# Young's modulus, Debye temperature, longitudinal speed of sound and volume per atom of crystals of space group Cmm2

Listed below are 6 crystals of space group Cmm2 together with their Young's modulus, Debye temperature, longitudinal speed of sound and volume per atom. All values were calculated with EAM using LAMMPS.

| crystal | Young's modulus (GPa) | elastic Debye temperature (K) | longitudinal speed of sound (km/s) | volume per atom (Å³) |
|---|---|---|---|---|
| Ta5W3 | 243.84 | 295.52 | 4.5 | 17.085 |
| TiTaW2 | 228.63 | 315.94 | 4.7 | 16.760 |
| TaW2Mo | 314.48 | 355.44 | 5.1 | 16.255 |
| Ni3Pd5 | 129.89 | 294.34 | 4.6 | 13.613 |
| Co7Cu | 176.18 | 408.09 | 5.5 | 11.204 |
| FeCo7 | 162.66 | 393.82 | 5.5 | 11.154 |

In general, the longitudinal speed of sound is lower where the volume per atom is larger. This does not hold for every pair. TiTaW2 has a larger volume per atom than Ni3Pd5 (16.760 Å³ against 13.613 Å³), but a higher longitudinal speed of sound (4.7 km/s against 4.6 km/s).